The following 10 crystals of four elements were calculated with LDA in CP2K. The table gives their band gap and effective hole mass. Geometries come from a prior relaxation with rVV10. No calculation is needed for the mean atomic mass, which is fixed by the formula.

```
crystal       structure  mean atomic mass (u)  band gap (eV)  hole mass (mₑ)
GeBi3SbTe7         P3m1                 142.9           0.31            0.07
GeSnBi4Te8          P-1                 146.3           0.39            0.09
ScGe2SbTe5         P3m1                 105.6           0.41            0.15
Ge6Sn2Te3Se5         Pm                  90.7           0.51            0.31
GaB3P2N2           Pmm2                  24.0           0.48            0.40
Ge4Sn4TeSe7          Pm                  90.4           0.62            0.45
ScGe2SbSe5         P3m1                  78.5           0.58            0.69
ScGe2SbS5          P3m1                  52.5           0.75            1.35
AlGaBN3            Amm2                  24.9           2.10            1.62
ScGaBN3            Amm2                  27.9           0.85            3.53
```

The band gap ranges from 0.31 eV for GeBi3SbTe7 to 2.10 eV for AlGaBN3. There is a positive tendency: where the band gap is larger, the effective hole mass is usually larger. One exception is Ge6Sn2Te3Se5 compared with GaB3P2N2. Its band gap of 0.51 eV exceeds the 0.48 eV of GaB3P2N2, while its effective hole mass of 0.31 mₑ is smaller than the 0.40 mₑ of GaB3P2N2. For ScGe2SbS5 0.75 eV, ScGe2SbSe5 0.58 eV, ScGe2SbTe5 0.41 eV, where only one element changes down a group, each step gives a smaller value of band gap.